**Computed density and volume per atom for crystals that contain scandium**

I computed the density and volume per atom of 16 crystals that contain scandium at the PBE+rVV10L level with VASP 6.6.1, and the table below summarizes the values.

| crystal | density (g/cm³) | volume per atom (Å³) |
|---|---|---|
| ScHf (Cmmm) | 8.111 | 22.873 |
| ScRu (CsCl type) | 7.398 | 16.389 |
| KScHf2O6 (P4/mmm) | 6.684 | 13.342 |
| ScAg (CsCl type) | 6.341 | 20.011 |
| ScCu2 (I4/mmm) | 6.306 | 15.101 |
| YScInN3 (P3m1) | 6.207 | 12.962 |
| NaSc2AgTe2Se2 (P4/mmm) | 5.503 | 23.910 |
| ScGe2SbSe5 (P3m1) | 5.371 | 24.280 |
| Sc3InN4 (Pm-3m) | 5.358 | 11.844 |
| Sc2In (P6_3/mmc) | 4.938 | 22.951 |
| ScAlGa2N4 (P-42m) | 4.592 | 12.088 |
| ScN (rock salt) | 4.280 | 11.438 |
| Sc2AlN3 (I4/mmm) | 4.151 | 10.595 |
| Sc3GaC (Pm-3m) | 4.029 | 17.854 |
| Sc2O3 (R-3c) | 3.865 | 11.849 |
| Sc3GaGe (Pm-3m) | 3.686 | 24.978 |

- I obtain the highest density for ScHf, with 8.111 g/cm³, and the lowest for Sc3GaGe, with 3.686 g/cm³.
- The density and the volume per atom do not appear to be related in any clear way here.
- I obtain the density as the mean atomic mass (in u) over the volume per atom (in Å³), times 1.6605 to convert to g/cm³.
- The density of ScGe2SbSe5 (5.371 g/cm³) is close to that of Sc3InN4 (5.358 g/cm³), whereas the volume per atom is 24.280 Å³ for ScGe2SbSe5 and 11.844 Å³ for Sc3InN4.

These calculations do not show whether all of these crystals can be made. Some of them exist only on paper.